For 11 point defects in crystals that contain antimony, the outward shift of the neighbours and maximum shift of a host atom given below were calculated with LDA in VASP.

| crystal | crystal structure | defect | mean outward shift of neighbours (Å) | max. shift of a host atom (Å) |
|---|---|---|---|---|
| Ga6Sb5As | P3m1 | Sb vacancy (site 3 of 5), cell of 35 atoms | -0.626 | 0.978 |
| In6Sb2As3P | Pmm2 | Sb vacancy (site 2 of 2), cell of 23 atoms | -0.321 | 0.968 |
| Al3Ga2Sb5 | R3m | Sb vacancy (site 2 of 5), cell of 29 atoms | -0.426 | 0.756 |
| Ga6Sb5P | Cm | Sb vacancy (site 3 of 5), cell of 23 atoms | -0.354 | 0.753 |
| Al5GaSb3P3 | Cm | Al vacancy (site 4 of 5), cell of 23 atoms | -0.318 | 0.561 |
| Sb2TeSe2 | – | Sb vacancy (next to 3 Se and 3 Te), sheet, cell of 34 atoms | -0.194 | 0.435 |
| BaCa2Sb2 | P-3m1 | Ca vacancy, cell of 29 atoms | 0.142 | 0.377 |
| AlInSbP | R3m | Al-on-In antisite, cell of 28 atoms | -0.128 | 0.130 |
| AlGaSbAs | Pm | Al-on-As antisite (site 2 of 2), cell of 32 atoms | 0.011 | 0.101 |
| BiSbTe2 | P3m1 | Sb-on-Te antisite (site 5 of 6), cell of 36 atoms | -0.073 | 0.085 |
| In3Sb | Cu3Au type | Sb vacancy, cell of 31 atoms | -0.067 | 0.067 |

The outward shift of the neighbours broadly decreases as the maximum shift of a host atom increases across the table. The Ca vacancy in BaCa2Sb2 is an exception: its maximum shift of a host atom is larger than that of the Sb-on-Te antisite in BiSbTe2 (0.377 Å against 0.085 Å), yet its outward shift of the neighbours is larger (0.142 Å against -0.073 Å). The smallest maximum shift of a host atom, 0.067 Å, belongs to the Sb vacancy in In3Sb, and the largest, 0.978 Å, to the Sb vacancy in Ga6Sb5As.